## Calculated volume per atom and maximum atomic spin moment of crystals of space group P-3m1 that contain cadmium

The table below lists the volume per atom and maximum atomic spin moment of 9 crystals of space group P-3m1 that contain cadmium, all calculated with PBE in VASP.

```
crystal    volume per atom (Å³)  max. spin moment of an atom (μB)
EuCd2SbAs                  27.9                               6.6
V2Ga3Cd9                   20.9                               0.0
EuCd2Sb2                   30.3                               6.6
EuCd2As2                   25.5                               6.6
MnCdTe2                    26.8                               4.2
CdCu2SiO4                  12.4                               0.2
MnCdS2                     19.3                               4.3
Mn2CdTe3                   25.6                               4.1
HfCdCu2O4                  14.5                               0.1
```

- There is a general tendency for the maximum atomic spin moment to be larger in crystals whose volume per atom is larger, even if not every pair follows it.
- One exception is V2Ga3Cd9 compared with CdCu2SiO4. Its volume per atom of 20.9 Å³ exceeds the 12.4 Å³ of CdCu2SiO4, while its maximum atomic spin moment of 0.0 μB is smaller than the 0.2 μB of CdCu2SiO4.
- Taking the 3 crystals that contain europium as one group, we find a mean maximum atomic spin moment of 6.6 μB, and for all other crystals 2.1 μB.

These results say nothing about whether each crystal can be made in practice, and a few of them exist so far only on paper.